For 11 crystals that contain iron, the band gap on the k-point mesh and maximum atomic spin moment given here were calculated with r2SCAN, using VASP 6.6.1. All structures used here had first been relaxed with PBE+U. Gaps under 0.1 eV are given as zero. The mean atomic mass is included for comparison. It follows from the formula and was not calculated.

```
crystal,gap on the k-point mesh (eV),mean atomic mass (u),max. spin moment of an atom (μB)
YV3Fe4O12 (C2/m),0.00,33,4.04
NaMn3Fe2O8 (R3m),0.00,31,4.13
Sr4Fe9O17 (C2),0.00,38,4.07
FeSnP2O8 (P2_1/m),0.14,30,3.68
Cs3FeNi2F9 (P6_3/mmc),0.94,50,3.68
Sr2FeF6 (Cmce),1.47,38,3.72
Mg4Fe6MoO16 (Fmm2),1.89,29,3.98
Li4FeAgO4 (Aea2),1.96,26,3.98
KFeSi2O6 (C2/c),2.23,25,4.17
Cs2TlFeF6 (Fm-3m),2.23,64,4.27
SrScFeO4 (P2_12_12_1),2.24,36,3.98
```

In this table, the band gap on the k-point mesh and the maximum atomic spin moment show no clear relation to each other.